Below are band gap, electron affinity and mean nearest-neighbour distance for 12 films that contain arsenic. The values come from PBE calculations run in GPAW.

\begin{tabular}{lrrrrr}
\hline
crystal & crystal structure & film & band gap (eV) & electron affinity (eV) & mean nearest-neighbour distance (Å) \\
\hline
Al4GaAs5(100) & Imm2 & 6.1 Å & 0.3 & 4.9 & 2.4702 \\
Ga3SbAs2(11-20) & P3m1 & 6.3 Å & 0.3 & 4.6 & 2.5219 \\
Al3AsP2(010) & Imm2 & 17.6 Å & 1.0 & 4.5 & 2.3851 \\
TlAs(110) & – & 9 Å, As at the surface & 0.3 & 4.4 & 2.7188 \\
Ga2InBiAs2(11-20) & P3m1 & 6.4 Å & 0.3 & 4.4 & 2.5971 \\
Al2GaAs3(100) & Imm2 & 10.2 Å & 0.8 & 4.4 & 2.4691 \\
GaAs(001) & Pa-3 & 10.6 Å & 0.6 & 4.2 & 2.4452 \\
GaBAs2(11-20) & P3m1 & 3.7 Å & 1.4 & 4.0 & 2.1552 \\
GaAlAs2(11-20) & R3m & 4.1 Å & 1.8 & 3.7 & 2.4263 \\
In2AsN(100) & Pmn2\_1 & 3.9 Å & 1.5 & 3.6 & 2.2032 \\
Na2LiGaAs2(110) & Cmce & 9.2 Å & 0.7 & 3.4 & 2.6658 \\
Ca2As(100) & I4/mmm & 4.6 Å & 0.2 & 2.3 & 2.9471 \\
\hline
\end{tabular}

Band gap and mean nearest-neighbour distance tend to move in opposite directions. A larger band gap usually comes with a smaller mean nearest-neighbour distance. Against the trend, Na2LiGaAs2(110) has a larger band gap than Al4GaAs5(100), 0.7 eV against 0.3 eV, and a mean nearest-neighbour distance that is larger, 2.6658 Å against 2.4702 Å. GaAlAs2(11-20) has the largest band gap in the table, 1.8 eV. Ca2As(100) has the smallest, 0.2 eV.